Data memo: density of states near the Fermi level, maximum shift of a host atom and defect formation energy of hydrogen interstitials

Scope: 14 hydrogen interstitials. Quantities: density of states near the Fermi level, maximum shift of a host atom and defect formation energy. Method: PBEsol, run in VASP.

| crystal | crystal structure | defect | DOS within 0.4 eV of the Fermi level (states/eV per atom) | max. shift of a host atom (Å) | defect formation energy (eV) |
|---|---|---|---|---|---|
| Y3Au2 | P4/mbm | H interstitial, cell of 31 atoms | 1.023 | 0.2 | -0.920 |
| La2Sb | I4/mmm | H interstitial, cell of 31 atoms | 1.065 | 0.1 | -0.855 |
| Ba3Sr | P6_3/mmc | H interstitial, cell of 25 atoms | 1.564 | 0.1 | -0.663 |
| NbC | zinc blende | H interstitial, cell of 33 atoms | 0.468 | 0.1 | -0.234 |
| YB2 | P6/mmm | H interstitial, cell of 25 atoms | 0.305 | 0.1 | -0.089 |
| CoNi3 | Cu3Au type | H interstitial, cell of 33 atoms | 1.354 | 0.0 | -0.028 |
| Cu3Ag | Cu3Au type | H interstitial, cell of 33 atoms | 0.292 | 0.0 | 0.047 |
| YRh2 | cubic Laves | H interstitial, cell of 25 atoms | 0.679 | 0.1 | 0.059 |
| La2BiO2 | I4/mmm | H interstitial, cell of 26 atoms | 0.132 | 0.3 | 0.220 |
| Cu | hcp | H interstitial, cell of 37 atoms | 0.302 | 0.0 | 0.290 |
| YSc2N3 | P-3m1 | H interstitial, cell of 37 atoms | 0.067 | 0.1 | 0.415 |
| TiSb2 | I4/mcm | H interstitial, cell of 25 atoms | 0.429 | 0.2 | 0.854 |
| WSiGe | P4/nmm | H interstitial, cell of 25 atoms | 0.196 | 0.1 | 1.092 |
| TaN | NiAs type | H interstitial, cell of 37 atoms | 0.258 | 0.1 | 1.328 |

The extremes of defect formation energy are 1.328 eV for the H interstitial in TaN and -0.920 eV for the H interstitial in Y3Au2. Most crystals with a higher density of states near the Fermi level show a lower defect formation energy. One exception is the H interstitial in YRh2 against the H interstitial in YB2: the H interstitial in YRh2 has the higher density of states near the Fermi level (0.679 states/eV per atom against 0.305 states/eV per atom), yet its defect formation energy is higher (0.059 eV against -0.089 eV).